**Table of change in volume per atom and distance to the site's neighbours for point defects in crystals that contain zirconium**

For 12 point defects in crystals that contain zirconium, the change in volume per atom and distance to the site's neighbours were calculated with PBE, using CP2K 2026.2, and are given below.

| crystal | crystal structure | defect | change in volume (%) | mean distance to neighbours (Å) |
|---|---|---|---|---|
| ZrTiRuN3 | P3m1 | 8.33% S | 6.861 | 2.4417 |
| Zr | Cmcm | 12.5% Ca, −1.5% biaxial strain in the (10-10) plane | 2.341 | 3.2368 |
| ZrSe2 | Pca2_1 | Y-doped, cell of 24 atoms | 1.608 | 2.8933 |
| ZrSO | P4/nmm | As-doped, cell of 24 atoms | 1.202 | 2.9594 |
| ZrHfO4 | P-4m2 | 6.25% F | 0.858 | 2.1921 |
| Zr2SeC | R-3m | Hf-doped, cell of 28 atoms | -0.273 | 2.2922 |
| Zr2N | P4_2/mnm | Hf-doped, cell of 24 atoms | -0.301 | 2.2337 |
| Zr2Hf3C5 | R-3m | 6.67% N | -0.439 | 2.3472 |
| ZrHfSeC | R3m | 14.3% P, −2.4% biaxial strain in the (0001) plane | -0.889 | 2.7227 |
| ZrPtGe | half-Heusler | Ti-doped, cell of 24 atoms | -1.174 | 2.6156 |
| Zr2Ge2PCl | P4mm | N-doped, cell of 24 atoms | -1.991 | 2.5903 |
| ZrHf3Se8 | P-4m2 | 12.5% Cl | -2.137 | 2.7525 |

Within this table, no clear connection was found between the distance to the site's neighbours of a crystal and its change in volume per atom.